# How crystals of four elements compare in volume per atom and density

For 12 crystals of four elements, we calculate the volume per atom and density with GFN1-xTB, running the calculations in tblite 0.8.0, and collect the results in the table below. One column, the mean atomic mass, stands apart: the formula determines it, not the calculations.

```
crystal             volume per atom (Å³)  density (g/cm³)  mean atomic mass (u)
In4SbAsP2 (R3m)                     28.6             5.20                  89.7
Al2Ga2SbAs3 (Amm2)                  23.9             4.69                  67.5
AlGa3As2P2 (Fmm2)                   22.7             4.10                  56.0
Al6GaInAs8 (P1)                     22.3             4.41                  59.1
Al5Ga2As6P (Cm)                     22.2             4.03                  53.9
Al3GaAs2P2 (Pm)                     21.8             3.45                  45.3
Si4Ge4SnC (Cm)                      20.7             4.29                  53.4
TaW2MoS8 (Pmm2)                     17.0             7.34                  75.1
YGa6InN8 (P-42m)                    13.0             5.88                  45.9
GaB5PN5 (Cm)                        12.4             2.50                  18.7
AlB5P2N4 (P3m1)                     10.7             2.58                  16.6
AlB3AsN3 (Cm)                       10.5             3.50                  22.0
```

Between AlB3AsN3, at 10.5 Å³, and In4SbAsP2, at 28.6 Å³, lie the volumes per atom of all the other crystals. Where the mean atomic mass is higher, the volume per atom tends to be larger too. Compare TaW2MoS8 with AlGa3As2P2. The mean atomic mass is higher for TaW2MoS8, 75.1 u against 56.0 u, and still the volume per atom of TaW2MoS8 is smaller: 17.0 Å³ against 22.7 Å³.